Computed with PBEsol (Quantum ESPRESSO): maximum atomic spin moments for 16 crystals that contain sodium. Mean atomic masses are from the formulas, not from the runs.

```
crystal      structure  max. spin moment of an atom (μB)  mean atomic mass (u)
Na2CuO2          P-3m1                             0.536                 28.30
Na2NiO2          P-3m1                             0.976                 27.33
Na2VMoO4          C2/m                             1.137                 32.11
NaNiF3            Cmcm                             1.642                 27.74
NaVSe2            R-3m                             1.825                 57.97
NaLaMn2O6       P4/mmm                             2.310                 36.78
NaCrS2            R-3m                             2.703                 34.78
NaCrSe2           R-3m                             2.848                 58.23
Na2CdFeAs2       P-4m2                             2.963                 60.68
NaMnO2            P2/c                             3.015                 27.48
NaMnF4            Cmmm                             3.129                 25.65
Na2MnO2          P-3m1                             3.516                 26.58
NaLiTa3MnO8        R3m                             3.581                 53.98
NaFeO2        P4_12_12                             3.585                 27.71
Na3MnPCO7       P2_1/m                             4.050                 21.45
K2Na4MnCl8      I4/mmm                             4.339                 33.91
```

There is no clear relation between the maximum atomic spin moment and the mean atomic mass in this table. K2Na4MnCl8 has the largest maximum atomic spin moment (4.339 μB), Na2CuO2 the smallest (0.536 μB). Na2CdFeAs2 and NaMnO2 have nearly the same maximum atomic spin moment (2.963 μB, 3.015 μB) but clearly different mean atomic mass: 60.68 u vs 27.48 u. Averaged over the 7 crystals that contain manganese, the maximum atomic spin moment is 3.420 μB, against 2.024 μB for the rest.